**Calculated volume per atom, minimum direct gap and density of crystals of space group R3m that contain sulfur**

Listed below are the calculated volume per atom, minimum direct gap and density of 18 crystals of space group R3m that contain sulfur. The calculations were done with r2SCAN in VASP. Unlike the other columns, the mean atomic mass does not come from the calculations but simply from the formula.

| crystal | volume per atom (Å³) | minimum direct gap (eV) | density (g/cm³) | mean atomic mass (u) |
|---|---|---|---|---|
| MgS | 22.6 | 4.16 | 2.07 | 28.2 |
| RbS3Cl | 31.0 | 1.91 | 2.33 | 43.4 |
| ScGe3H3S6 | 25.0 | 1.50 | 2.34 | 35.2 |
| Mg8Se5S3 | 24.8 | 3.35 | 2.87 | 42.8 |
| MgZnS2 | 21.0 | 3.04 | 3.03 | 38.5 |
| Mg3PbS4 | 25.2 | 1.94 | 3.36 | 51.0 |
| ZnBeS2 | 17.0 | 3.88 | 3.38 | 34.6 |
| Zn2BeS3 | 17.8 | 3.44 | 3.66 | 39.3 |
| ScInS2 | 22.8 | 1.76 | 4.09 | 56.0 |
| ZnAlSbS | 24.7 | 0.22 | 4.14 | 61.5 |
| Zn4CdS5 | 20.6 | 2.12 | 4.30 | 53.4 |
| ZnCd3SeS3 | 24.7 | 1.54 | 4.86 | 72.2 |
| Cd6PbS7 | 26.7 | 1.55 | 4.92 | 79.0 |
| SnSeS | 25.4 | 1.01 | 5.00 | 76.6 |
| Cd2TeS | 30.2 | 0.45 | 5.29 | 96.1 |
| Mg3Pb5SeS7 | 23.5 | 1.09 | 6.24 | 88.3 |
| MoTeS | 22.2 | 1.46 | 6.38 | 85.2 |
| HfSeS | 24.4 | 0.62 | 6.57 | 96.5 |

The minimum direct gap ranges from 0.22 eV for ZnAlSbS to 4.16 eV for MgS. Looking down the table, one sees that the mean atomic mass mostly runs opposite to the minimum direct gap: crystals with a larger minimum direct gap usually have a lower mean atomic mass. A comparison of Zn4CdS5 with ScGe3H3S6 runs against this tendency: Zn4CdS5 has a larger minimum direct gap (2.12 eV against 1.50 eV), and yet its mean atomic mass, 53.4 u, is higher than the 35.2 u of ScGe3H3S6. Here, too, the tendency does not hold for Mg3Pb5SeS7 compared with ZnAlSbS. With 1.09 eV, Mg3Pb5SeS7 has the larger minimum direct gap of the two (against 0.22 eV for ZnAlSbS), but its mean atomic mass, 88.3 u, is higher than that of ZnAlSbS, 61.5 u. For the 5 crystals that contain magnesium, the mean minimum direct gap comes to 2.72 eV. The other crystals give a mean of 1.65 eV.

Not all of these crystals are necessarily possible to make. Calculations like these cannot settle that, and some are known only on paper.